Films that contain arsenic: minimum direct gap, electron affinity and ionisation energy

The table below lists the minimum direct gap, electron affinity and ionisation energy of 10 films that contain arsenic, as calculated with PBE in GPAW. The structures on which these results rest had been relaxed with PBEsol beforehand.

```
crystal           crystal structure    film  minimum direct gap (eV)  electron affinity (eV)  ionisation energy (eV)
Ga2AsP(11-20)                  P3m1   5.9 Å                     1.38                     4.5                   5.436
GaInAs2(100)                 Pmn2_1   6.2 Å                     0.50                     4.4                   4.918
Al2GaAsP2(100)                 Imm2  11.7 Å                     1.43                     4.3                   5.458
InAs(110)               zinc blende  12.9 Å                     0.60                     4.2                   4.840
AlGaAsN(11-20)                  R3m   5.3 Å                     0.52                     4.2                   4.718
Ga3Sb2As(100)                 I-4m2  10.6 Å                     0.45                     4.1                   4.518
AlIn2Sb2As(010)                Imm2  13.3 Å                     0.55                     3.9                   4.409
Al4GaAs5(100)                  Imm2   4.0 Å                     1.88                     3.7                   5.535
In4SbAsP2(010)                   Cm   4.3 Å                     1.84                     3.4                   5.020
SrZn2SbAs(11-20)               P3m1   6.5 Å                     0.64                     3.2                   3.820
```

The minimum direct gap ranges from 0.45 eV for Ga3Sb2As(100) to 1.88 eV for Al4GaAs5(100). A general tendency may be observed here: the larger the minimum direct gap, the higher, as a rule, the ionisation energy. The tendency does not hold in every case. Compare SrZn2SbAs(11-20) and GaInAs2(100): the former has the larger minimum direct gap (0.64 eV against 0.50 eV), but its ionisation energy is lower (3.820 eV against 4.918 eV). The 3 crystals that contain phosphorus have a mean minimum direct gap of 1.55 eV, the others one of 0.73 eV.